Calculated outward shift of the neighbours, maximum gap near the Fermi level and maximum shift of a host atom of point defects in crystals that contain sulfur

In the table that follows, 9 point defects in crystals that contain sulfur are listed together with their outward shift of the neighbours, maximum gap near the Fermi level and maximum shift of a host atom, as calculated with r2SCAN+rVV10 in the unnamed code.

```
crystal	crystal structure	defect	mean outward shift of neighbours (Å)	max. gap near the Fermi level (eV)	max. shift of a host atom (Å)
Zn4SeS3	P3m1	S vacancy (site 3 of 3), cell of 31 atoms	-0.2	1.4	0.7
GeSb2S4	R3m	Sb vacancy (site 2 of 2), cell of 27 atoms	0.1	0.3	0.5
Pb6Te2Se3S	C2/m	Se-on-Pb antisite (site 2 of 2), cell of 36 atoms	0.0	0.6	0.4
PtSn2Se3S3	Cm	Se vacancy (site 1 of 3), cell of 35 atoms	0.1	0.6	0.4
Ge3SnSe3S	Pm	Sn vacancy, cell of 31 atoms	-0.1	1.1	0.2
Zn2SeS	P3m1	S-on-Se antisite (site 2 of 2), cell of 32 atoms	-0.1	2.1	0.1
WSeS	P6_3mc	Se vacancy, cell of 23 atoms	-0.1	0.5	0.1
MoTeS	Cm	S vacancy (site 3 of 3), cell of 26 atoms	0.0	0.5	0.1
Mo4Te4Se3S	P3m1	Te-on-Se antisite (site 2 of 3), cell of 48 atoms	0.1	0.2	0.1
```

As a rule, though not without exceptions, the crystals with the larger maximum gaps near the Fermi level are those with the smaller outward shifts of the neighbours. Comparison of the Se-on-Pb antisite in Pb6Te2Se3S with the Se vacancy in WSeS shows a departure from this pattern. The maximum gap near the Fermi level of the Se-on-Pb antisite in Pb6Te2Se3S is larger (0.6 eV compared with 0.5 eV), whereas its outward shift of the neighbours is larger (0.0 Å compared with −0.1 Å). The 3 crystals that contain tellurium have a mean maximum gap near the Fermi level of 0.4 eV, while the mean for the remaining crystals is 1.0 eV. The values of the maximum gap near the Fermi level extend from 0.2 eV, obtained for the Te-on-Se antisite in Mo4Te4Se3S, up to 2.1 eV, obtained for the S-on-Se antisite in Zn2SeS.